Each row of the table belongs to one of 9 crystals of space group R-3m that contain oxygen and shows its volume per atom, transverse speed of sound, density and elastic constant C13, as SevenNet calculates them with SevenNet-0.

| crystal | volume per atom (Å³) | transverse speed of sound (km/s) | density (g/cm³) | C13 (GPa) |
|---|---|---|---|---|
| Zr3GeO8 | 10.93 | 3.65 | 6.005 | 172 |
| Zn2AlGa3O8 | 10.54 | 3.53 | 5.568 | 101 |
| Mg2GaIn3O8 | 12.71 | 3.11 | 5.514 | 90 |
| KAsO2 | 14.42 | 3.18 | 4.202 | 53 |
| KBiO2 | 18.03 | 2.19 | 6.449 | 32 |
| KSbO2 | 16.97 | 2.47 | 4.718 | 30 |
| Cs2Ga2SO3 | 22.65 | 2.21 | 4.448 | 27 |
| Rb2Al2SO3 | 20.44 | 3.02 | 3.096 | 25 |
| RbKSn2O3 | 23.39 | 1.76 | 4.159 | 0 |

As a rule, the elastic constant C13 is lower where the volume per atom is larger. The tendency does not hold for Zr3GeO8 and Zn2AlGa3O8. Although Zr3GeO8 has a larger volume per atom (10.93 Å³ against 10.54 Å³), its elastic constant C13 is higher than that of Zn2AlGa3O8 (172 GPa against 101 GPa).

Some of these crystals exist only on paper, and calculations like these cannot show whether all of them can be made.